### Crystals of space group R3m: formation energy, volume per atom and density

For 15 crystals of space group R3m, the table gives formation energy, volume per atom and density as calculated with LDA in CP2K. Only the formula is needed for the mean atomic mass, so this column is not a calculated result.

```
crystal,formation energy (eV/atom),volume per atom (Å³),mean atomic mass (u),density (g/cm³)
Bi3SbTe6,-0.182,32.69,151.43,7.692
MgCd2HgO4,-1.274,15.02,64.21,7.100
CoNiSi2Sb2,-0.001,16.37,69.55,7.053
BiSb3Te6,-0.140,31.80,133.99,6.996
ZnCd2Hg2Te5,-0.277,32.43,132.94,6.807
InGeSbTe4,-0.161,28.59,117.09,6.801
MnHgTe2,-0.005,31.54,127.68,6.722
InSb3Te4Se2,-0.200,28.76,114.84,6.631
Sb2TeSe2,-0.204,27.44,105.81,6.403
MgHgTe2,-0.474,33.48,120.02,5.952
Ga4InSb5,-0.124,28.98,100.25,5.744
Cu3AsSe3S,-0.177,19.91,66.82,5.573
Ga6InSb5P2,-0.138,26.21,85.99,5.448
In2AsP,-0.209,26.25,83.88,5.307
Al7As5P2,-0.533,21.64,44.67,3.428
```

As a rule, a larger volume per atom goes with a higher mean atomic mass in this table. Against the trend, the mean atomic mass of MgHgTe2 (120.02 u) is lower than that of BiSb3Te6 (133.99 u), even though the volume per atom of MgHgTe2 is larger, 33.48 Å³ against 31.80 Å³. At the top of the range, MgHgTe2 reaches a volume per atom of 33.48 Å³. At the bottom stands MgCd2HgO4 with 15.02 Å³.

Densities from LDA are usually slightly too high, because the volumes it gives are usually slightly smaller than measured.